Calculated values of mean nearest-neighbour distance and surface energy are given below for 12 films that contain cobalt. All calculations used CHGNet 0.3.0 and were run in the chgnet package.

| crystal | crystal structure | film | mean nearest-neighbour distance (Å) | surface energy (J/m²) |
|---|---|---|---|---|
| SrCo2As2(101) | I4/mmm | 11.3 Å | 2.4695 | 0.70 |
| FeCoPt(11-20) | P3m1 | 5.3 Å | 2.4295 | 1.30 |
| TiCo(110) | CsCl type | 8.4 Å | 2.4256 | 1.12 |
| MnFeCoNi(110) | P4mm | 6.1 Å | 2.4028 | 1.24 |
| FeCo2Si(110) | Heusler | 5.9 Å | 2.3664 | 1.10 |
| CoNiGe2(010) | Pmn2_1 | 10.5 Å | 2.3531 | 1.30 |
| Al2Co(11-20) | CdI2 type | 5.5 Å | 2.3372 | 1.35 |
| CoNiIrSi6(100) | Imm2 | 7.6 Å | 2.2908 | 0.76 |
| Na2CoSnO4(010) | C2/m | 4.7 Å | 2.0629 | 0.75 |
| CoNiF4(010) | Cmmm | 13.3 Å | 2.0112 | 0.39 |
| Fe3CoB2(110) | Fmm2 | 3.6 Å | 1.9882 | 1.56 |
| Sc3CoC4(100) | Immm | 5.1 Å | 1.8368 | 1.26 |

The surface energy shows no clear dependence on the mean nearest-neighbour distance in these results.